Computed effective electron mass and minimum direct gap in crystals of three elements

For 19 crystals of three elements, we collect here the effective electron mass and minimum direct gap as obtained from r2SCAN+D4 calculations carried out in VASP 6.6.1.

```
crystal,electron mass (mₑ),minimum direct gap (eV)
Ga2SeS (P6_3mc),0.472,1.79
LiBiO3 (R-3),0.389,1.89
Al2AsP (R3m),0.319,2.61
LaClO (P4/nmm),0.745,4.58
LaAlO3 (Imma),0.610,4.32
BiSbSe3 (R3m),0.148,0.43
Al2Ga3P5 (R3m),0.360,2.29
BiTeI (P6_3mc),0.348,1.56
InBiTe3 (R3m),0.201,1.12
Li5BiO (F-43m),0.070,0.52
CdHgS2 (P-4m2),0.075,0.63
Zn2BrN (P3m1),0.108,0.44
In2Se2S (P3m1),0.250,0.95
MgZn3Se4 (P3m1),0.144,2.10
Cu2ICl (P4mm),0.295,1.43
KMgSb (P4/nmm),0.289,1.73
CaCO3 (R-3c),1.839,5.83
BiSBr (Pnma),0.413,2.38
LaAlO3 (cubic perovskite),0.540,4.15
```

Crystals with a larger minimum direct gap tend to have a larger effective electron mass as well. Among the departures from this tendency is Al2AsP. Its minimum direct gap of 2.61 eV exceeds the 1.79 eV of Ga2SeS, whereas its effective electron mass (0.319 mₑ) is smaller than the 0.472 mₑ found for Ga2SeS.